r2SCAN calculations in GPAW gave the band gap and formation energy listed here for 11 crystals that contain sodium.

| crystal | band gap (eV) | formation energy (eV/atom) |
|---|---|---|
| NaLiNb2Se6 (Amm2) | 0.95 | -0.85 |
| Na2PdI6 (I4/mmm) | 0.16 | -0.79 |
| NaCu4Se3 (P4/mmm) | 0.00 | -0.38 |
| NaAgH2S2 (Pm) | 2.07 | -0.47 |
| CsNaGe2Br6 (Pm) | 3.34 | -1.24 |
| Na4ZnCdS4 (I222) | 2.61 | -1.13 |
| NaCl (rock salt) | 6.00 | -2.09 |
| K3NaAg8S6 (Cm) | 0.33 | -0.59 |
| NaCuO2 (Cmcm) | 0.81 | -1.10 |
| Na2TeO3 (P-3) | 3.64 | -1.61 |
| BaNaHfNbO6 (F-43m) | 2.94 | -3.18 |

- A tendency showed between formation energy and band gap: as one rose, the other mostly fell.
- Against this tendency, NaAgH2S2 had a higher formation energy than Na2PdI6 (-0.47 eV/atom and -0.79 eV/atom) but a larger band gap (2.07 eV and 0.16 eV).
- A further case was recorded for Na2TeO3 and BaNaHfNbO6. Of the two, Na2TeO3 had the higher formation energy, at -1.61 eV/atom against -3.18 eV/atom. Its band gap, however, was larger: 3.64 eV for Na2TeO3 against 2.94 eV for BaNaHfNbO6.
- Of the crystals listed, NaCu4Se3 had the highest formation energy, -0.38 eV/atom, and BaNaHfNbO6 the lowest formation energy, -3.18 eV/atom.

Calculations of this kind do not show whether all of these crystals can be made, and some of them exist only on paper.